The following values of the substitution energy and distance to the site's neighbours refer to 9 point defects in crystals that contain silicon and were obtained from HSE06 calculations performed with the unnamed code.

| crystal | crystal structure | defect | substitution energy (eV) | mean distance to neighbours (Å) |
|---|---|---|---|---|
| TaSi4C5 | P3m1 | Ga-doped, cell of 40 atoms | −0.3 | 2.0303 |
| Zr3SiGe2N8 | Imm2 | Nb-doped, cell of 28 atoms | 1.4 | 2.1340 |
| SiC | zinc blende | Cd-doped, cell of 54 atoms | 6.6 | 2.1548 |
| CoSi2 | fluorite | Re-doped, cell of 24 atoms | 0.8 | 2.2871 |
| NiSi2 | fluorite | W-doped, cell of 48 atoms | 1.7 | 2.4443 |
| WMoSi2Ge2 | Amm2 | Zr-doped, cell of 36 atoms | 0.1 | 2.7098 |
| WSi2 | I4/mmm | Bi-doped, cell of 48 atoms | 4.6 | 2.7330 |
| Sc5Si3 | P6_3/mcm | Zr-doped, cell of 48 atoms | 0.1 | 2.8420 |
| Mg2Si | antifluorite | Sn-doped, cell of 48 atoms | 0.0 | 2.8524 |

The values of the distance to the site's neighbours and of the substitution energy appear largely unrelated in the present selection. The distance to the site's neighbours hardly distinguishes Nb-doped Zr3SiGe2N8 (2.1340 Å) from Cd-doped SiC (2.1548 Å), whereas the substitution energy does, being 1.4 eV for the former and 6.6 eV for the latter.

The defect energies are for neutral defects, with atoms exchanged with the pure elements.